For 9 point defects in crystals that contain tin, the outward shift of the neighbours, defect formation energy and maximum shift of a host atom were computed with PBEsol. The program used was VASP 6.6.1. The table summarises the results.

```
crystal      crystal structure                                                                                        defect  mean outward shift of neighbours (Å)  defect formation energy (eV)  max. shift of a host atom (Å)
Ba2ZrSnO6                Fm-3m                                                                   O vacancy, cell of 39 atoms                                 −0.13                          4.73                           0.39
Si4SnC5                   P3m1                                                     C vacancy (site 2 of 5), cell of 29 atoms                                 −0.10                         −0.04                           0.16
SnSiO4                    Cmmm  O vacancy (next to 1 Si and 2 Sn), +1.5% biaxial strain in the (001) plane, cell of 23 atoms                                 −0.10                          3.66                           0.22
GeSn3O8                   P2/m                                                     O vacancy (site 1 of 4), cell of 23 atoms                                 −0.04                          4.18                           0.30
Si6GeSn                  P-42m                                                           Si-on-Ge antisite, cell of 32 atoms                                 −0.04                         −0.01                           0.04
Nb2SnC                P6_3/mmc                                                                   C vacancy, cell of 31 atoms                                 −0.01                          2.17                           0.04
GeSn5N8                  F-43m                                           N vacancy (next to 1 Ge and 3 Sn), cell of 27 atoms                                  0.02                          1.35                           0.10
Li4Mg2SiSn                Cmm2                                                                  Si vacancy, cell of 31 atoms                                  0.03                          1.77                           0.20
Si4Ge3Sn2C3               P3m1                                             Sn-on-Ge antisite (site 2 of 3), cell of 36 atoms                                  0.12                          1.12                           0.15
```

Among these crystals, the defect formation energy is highest for the O vacancy in Ba2ZrSnO6 and lowest for the C vacancy in Si4SnC5, with values of 4.73 eV and −0.04 eV respectively. Broadly speaking, the defect formation energy increases with the maximum shift of a host atom in this set, so that a larger maximum shift of a host atom generally means a higher defect formation energy. Not every crystal fits this picture. For the C vacancy in Si4SnC5 the maximum shift of a host atom is 0.16 Å, which is larger than the 0.04 Å of the C vacancy in Nb2SnC, but for the C vacancy in Nb2SnC the defect formation energy is 2.17 eV, and that of the C vacancy in Si4SnC5, −0.04 eV, is lower. The defects considered here are neutral, and their energies refer to atoms exchanged with the pure elements.